Crystals of three elements: calculated Debye temperature, minimum direct gap and elastic constant C11

Calculated Debye temperature, minimum direct gap and elastic constant C11 of 17 crystals of three elements are collected in the table. All values were obtained with r2SCAN+D3(BJ) in GPAW.

\begin{tabular}{lrrr}
\hline
crystal & elastic Debye temperature (K) & minimum direct gap (eV) & C11 (GPa) \\
\hline
LiInTe2 (I-42d) & 164 & 1.98 & 36.6 \\
KNaTe (P4/nmm) & 190 & 2.71 & 36.8 \\
LiInS2 (I-42d) & 267 & 2.75 & 53.0 \\
ZnCdTe2 (P3m1) & 188 & 1.32 & 69.6 \\
ZnHgSe2 (P6\_3mc) & 190 & 0.34 & 80.5 \\
Cd2SeS (P-4m2) & 194 & 1.24 & 85.9 \\
NaSnP (P6\_3mc) & 282 & 1.66 & 91.7 \\
ZnHgS2 (P6\_3mc) & 226 & 0.89 & 92.3 \\
AlGa2Sb3 (I-4m2) & 280 & 0.89 & 109.8 \\
Zn4TeS3 (P3m1) & 315 & 0.84 & 117.4 \\
LiZnAs (half-Heusler) & 407 & 1.34 & 119.0 \\
Zn2SeS (P-4m2) & 319 & 2.26 & 129.9 \\
LiZnP (half-Heusler) & 529 & 2.30 & 143.8 \\
GaAlP2 (P-4m2) & 494 & 2.01 & 175.1 \\
AlGa2P3 (I-4m2) & 477 & 2.11 & 176.8 \\
AlBP2 (R3m) & 719 & 1.85 & 207.6 \\
GaBP2 (P-4m2) & 638 & 0.96 & 245.7 \\
\hline
\end{tabular}

A higher elastic constant C11 is, in most cases, accompanied by a higher Debye temperature. The trend does not hold for ZnHgSe2 and LiInS2. Although the elastic constant C11 of ZnHgSe2 is higher (80.5 GPa compared with 53.0 GPa), its Debye temperature is lower, at 190 K against 267 K.